This table gives 10 crystals that contain iridium with their density and net spin moment per atom, calculated in VASP 6.6.1 with PBEsol.

```
crystal             density (g/cm³)  net moment per atom (μB)
Co2RhIr (P2/m)                 13.5                      1.15
FeIr2Sn (Heusler)              15.5                      0.90
MnFeNi3Ir3 (P-4m2)             14.8                      0.74
FeIr2Sn3 (Cmmm)                11.7                      0.29
CoIr5Si2Ge (Pm)                15.6                      0.17
CoNi2Ir3Si3 (P3m1)             11.5                      0.13
Cs2IrCl6 (Fm-3m)                4.3                      0.11
NbV2IrO8 (Cmmm)                 6.9                      0.09
Al3CoNiIr (P4mm)                8.9                      0.09
HfCoIrSi2 (Cmme)               11.4                      0.04
```

Density is highest for CoIr5Si2Ge (15.6 g/cm³) and lowest for Cs2IrCl6 (4.3 g/cm³). Net spin moment per atom tends to be larger where density is higher. CoIr5Si2Ge and Co2RhIr go against this: CoIr5Si2Ge has the higher density (15.6 g/cm³ against 13.5 g/cm³) but the smaller net spin moment per atom (0.17 μB against 1.15 μB). Mean density: 14.0 g/cm³ for the 3 crystals that contain iron, 10.3 g/cm³ for the others. Similar density, different net spin moment per atom: FeIr2Sn at 15.5 g/cm³ and 0.90 μB, CoIr5Si2Ge at 15.6 g/cm³ and 0.17 μB. Some of these crystals exist only on paper, and calculations of this kind do not show which ones can be made.